## Crystals that contain oxygen: calculated minimum direct gap, volume per atom and density

This table gives the minimum direct gap, volume per atom and density of 15 crystals that contain oxygen, as obtained from r2SCAN+D4 calculations carried out in the unnamed plane-wave code. No calculation is needed for the mean atomic mass, which follows from the formula.

```
crystal   structure  minimum direct gap (eV)  mean atomic mass (u)  volume per atom (Å³)  density (g/cm³)
SrZnO2         Pnma                    2.813                 46.25                 13.62            5.637
Sr3SiO         Pnma                    0.555                 61.39                 25.47            4.002
KAg2AsO4      I-42m                    1.540                 49.22                 15.06            5.427
In2O3          R-3c                    1.878                 55.53                 12.66            7.281
In2CdO4      spinel                    1.663                 58.01                 13.81            6.976
Ga2O3           R-3                    3.848                 37.49                  9.99            6.229
MgZnO2       P4/mmm                    3.774                 30.42                  9.44            5.348
Mg3ZnO4      P4/mmm                    4.467                 25.29                  9.34            4.498
H8C13O         P2/c                    2.735                  8.19                  9.40            1.448
H9C14NO      P2_1/c                    0.634                  8.29                  9.26            1.486
ZnCd3O4        C2/m                    0.310                 58.33                 12.07            8.022
InGaZnO4       Imma                    2.335                 44.85                 11.41            6.525
NaGaO2         P3m1                    0.571                 31.18                 13.03            3.974
AlGaO3          R-3                    5.213                 28.94                  8.99            5.346
Zn2GaNO2     Cmc2_1                    1.604                 41.08                 11.59            5.886
```

In most cases, a higher density goes together with a higher mean atomic mass. A comparison of Ga2O3 with Sr3SiO runs against this tendency: Ga2O3 has a higher density (6.229 g/cm³ against 4.002 g/cm³), and yet its mean atomic mass, 37.49 u, is lower than the 61.39 u of Sr3SiO.

The atoms of Sr3SiO are heavier on average, yet it is less dense than Ga2O3. They occupy more space (25.47 Å³ against 9.99 Å³ per atom), and density is mean atomic mass over volume per atom. The density is highest for ZnCd3O4 (8.022 g/cm³) and lowest for H8C13O (1.448 g/cm³).